We report the maximum gap near the Fermi level and defect formation energy of 8 point defects in crystals that contain nitrogen. Each value was calculated with PBEsol, as implemented in VASP.

| crystal | crystal structure | defect | max. gap near the Fermi level (eV) | defect formation energy (eV) |
|---|---|---|---|---|
| AlIn3N4 | P-43m | Al-on-In antisite, cell of 32 atoms | 0.545 | -2.64 |
| AlB4Sb4N | R3m | Li interstitial, cell of 31 atoms | 0.254 | 0.12 |
| YSc2InN4 | R3m | Y-on-Sc antisite (site 1 of 2), cell of 32 atoms | 0.639 | 0.47 |
| Sn3N4 | P31c | N vacancy (site 4 of 4), cell of 27 atoms | 0.714 | 1.51 |
| Ca2ZnN2 | I4/mmm | Ca interstitial, cell of 26 atoms | 0.382 | 2.41 |
| ScN | zinc blende | N vacancy, cell of 31 atoms | 0.972 | 4.20 |
| ScGaN2 | R-3m | N-on-Ga antisite, cell of 28 atoms | 1.110 | 5.22 |
| Al7GaN8 | Pm | N vacancy (site 1 of 8), cell of 31 atoms | 2.893 | 6.05 |

The largest maximum gap near the Fermi level in the set belongs to the N vacancy in Al7GaN8, at 2.893 eV, while the Li interstitial in AlB4Sb4N has the smallest maximum gap near the Fermi level, at 0.254 eV. Crystals with a larger maximum gap near the Fermi level tend to have a higher defect formation energy as well. The trend does not hold for the Y-on-Sc antisite in YSc2InN4 and the Ca interstitial in Ca2ZnN2. Although the maximum gap near the Fermi level of the Y-on-Sc antisite in YSc2InN4 is larger (0.639 eV compared with 0.382 eV), its defect formation energy is lower, at 0.47 eV against 2.41 eV.